Calculated volume per atom, band gap and effective electron mass of crystals of space group P-1

For 10 crystals of space group P-1, I ran PBE calculations in VASP 6.6.1 and collected the volume per atom, band gap and effective electron mass in the table below.

| crystal | volume per atom (Å³) | band gap (eV) | electron mass (mₑ) |
|---|---|---|---|
| CsTlAs2F12 | 17.8 | 4.8 | 1.08 |
| SiGeS4O12 | 13.2 | 3.7 | 0.93 |
| MnCuO2 | 11.8 | 0.8 | 0.90 |
| Rb3Ag2AuC6N6 | 27.5 | 3.3 | 0.87 |
| Te3SeO12 | 11.9 | 0.9 | 0.75 |
| Ba2Sr2Zr3HfO12 | 14.6 | 3.5 | 0.60 |
| MgAs2H4O8 | 12.4 | 3.5 | 0.55 |
| Na4TeO5 | 12.8 | 2.0 | 0.43 |
| Na4Zn2GeSnO8 | 11.4 | 1.7 | 0.30 |
| ZnAl3GaCdO8 | 10.6 | 1.9 | 0.28 |

ZnAl3GaCdO8 sits at the low end with a volume per atom of 10.6 Å³, and Rb3Ag2AuC6N6 at the high end with 27.5 Å³. There is a tendency for the volume per atom to be larger where the band gap is larger. SiGeS4O12 and Rb3Ag2AuC6N6 go against this: the band gap of SiGeS4O12 is larger (3.7 eV against 3.3 eV), yet its volume per atom is smaller (13.2 Å³ against 27.5 Å³).